### Longitudinal speed of sound, elastic constant C44, minimum optical phonon frequency and elastic constant C13 of crystals of three elements

The table lists the longitudinal speed of sound, elastic constant C44, minimum optical phonon frequency and elastic constant C13 of 14 crystals of three elements. All values were calculated with PET-OMat-S in UPET.

| crystal | structure | longitudinal speed of sound (km/s) | C44 (GPa) | min. optical phonon at Γ (cm⁻¹) | C13 (GPa) |
|---|---|---|---|---|---|
| TaW2N3 | R32 | 6.1 | 135 | 156.94 | 230 |
| TaNb3N4 | P-6m2 | 7.6 | 180 | 107.27 | 197 |
| Si5PbN8 | I-4 | 8.5 | 140 | 125.99 | 166 |
| Al5PtRh4 | P4/m | 5.7 | 102 | 92.15 | 165 |
| Nb5WMo4 | P4/mmm | 5.4 | 40 | 41.02 | 154 |
| HfIrSi | P-62m | 5.0 | 104 | 59.75 | 150 |
| ScVC2 | R-3m | 9.5 | 173 | 169.70 | 130 |
| Hf3C2N | I4/mmm | 6.1 | 164 | 131.72 | 107 |
| TiMnP2 | P-3m1 | 7.1 | 135 | 220.29 | 104 |
| Mn2Co2N | P4/mmm | 5.6 | 57 | 114.46 | 103 |
| Y4InN5 | R-3m | 6.7 | 87 | 75.36 | 76 |
| MgSiAs2 | I-42d | 5.3 | 42 | 76.55 | 46 |
| Mg5Se3S2 | I-4m2 | 5.1 | 24 | 54.95 | 42 |
| SrTiGa4 | P6/mmm | 4.3 | 37 | −101.76 | 41 |

ScVC2 has the highest longitudinal speed of sound in the table, 9.5 km/s. SrTiGa4 has the lowest longitudinal speed of sound, 4.3 km/s. The table shows a trend. Where the elastic constant C44 is higher, the longitudinal speed of sound is mostly higher. HfIrSi is an exception. Its elastic constant C44 is higher than that of Nb5WMo4 (104 GPa against 40 GPa). Yet its longitudinal speed of sound is lower: 5.0 km/s against 5.4 km/s. Likewise, Hf3C2N has a higher elastic constant C44 than TiMnP2, 164 GPa against 135 GPa, but a lower longitudinal speed of sound, 6.1 km/s against 7.1 km/s.

Negative entries in the phonon table mark imaginary frequencies. A structure with an imaginary frequency is not stable in the form given here.